Formation energy and Fermi velocity for a set of crystals that contain silicon

For 6 crystals that contain silicon, the formation energy and Fermi velocity were calculated with HSE06 using the unnamed plane-wave code. The values are given below.

```
crystal     structure  formation energy (eV/atom)  mean Fermi velocity (×10⁵ m/s)
CoSi2        fluorite                      -0.324                           9.863
Zn2Si    antifluorite                       0.122                          10.467
AuSi        NiAs type                       0.240                          10.559
PtSiGe   half-Heusler                      -0.014                          10.952
VSiO2            R-3m                      -1.661                           4.490
PtSi2        fluorite                      -0.505                           8.715
```

Where a crystal has a higher Fermi velocity than another, its formation energy is in most cases higher as well. An exception is found for PtSiGe and Zn2Si: PtSiGe has the higher Fermi velocity of the two (10.952 ×10⁵ m/s against 10.467 ×10⁵ m/s), yet its formation energy is lower (-0.014 eV/atom against 0.122 eV/atom). The highest formation energy in the table is found for AuSi (0.240 eV/atom), and the lowest formation energy for VSiO2 (-1.661 eV/atom).